## Band gap, volume per atom and transverse speed of sound for a set of crystals of space group P2/m: calculated values

This section reports calculated band gap, volume per atom and transverse speed of sound for 16 crystals of space group P2/m. All values were obtained with PBEsol as implemented in VASP 6.6.1.

| crystal | band gap (eV) | volume per atom (Å³) | transverse speed of sound (km/s) |
|---|---|---|---|
| Sn4Pb2Te3Se3 | 0.0 | 29.364 | 2.03 |
| MgAlSe2I | 1.0 | 26.988 | 2.04 |
| CaY2Te2Se2 | 0.8 | 30.500 | 2.28 |
| Al2CuPt | 0.0 | 13.932 | 2.56 |
| SrCaBrN | 1.9 | 22.056 | 2.83 |
| AlInCu2O4 | 1.1 | 11.749 | 3.05 |
| MgZn4CdO6 | 0.6 | 10.275 | 3.09 |
| NbMo3 | 0.0 | 15.800 | 3.33 |
| TiAl | 0.0 | 15.905 | 4.01 |
| Y2ScGaN4 | 0.4 | 12.389 | 4.13 |
| Y2ScInN4 | 0.7 | 13.092 | 4.21 |
| FeSeS | 0.4 | 14.554 | 4.22 |
| YAl2InN4 | 1.4 | 10.825 | 4.54 |
| Y2ScAlN4 | 0.2 | 12.082 | 4.73 |
| ScAl2InN4 | 1.8 | 10.083 | 5.14 |
| YScAl2N4 | 0.5 | 10.541 | 5.18 |

No crystal in the table exceeds the transverse speed of sound of YScAl2N4, which is 5.18 km/s, and none falls below that of Sn4Pb2Te3Se3, which is 2.03 km/s. In general, the volume per atom is smaller where the transverse speed of sound is higher, with some exceptions. The tendency does not hold for FeSeS and AlInCu2O4: with 4.22 km/s the transverse speed of sound of FeSeS is higher than the 3.05 km/s of AlInCu2O4, while the volume per atom of FeSeS, 14.554 Å³, is larger than that of AlInCu2O4, 11.749 Å³. Along the series Y2ScAlN4 4.73 km/s, Y2ScGaN4 4.13 km/s, Y2ScInN4 4.21 km/s, in which a single element is exchanged for the one below it in its group, the transverse speed of sound shows no steady trend.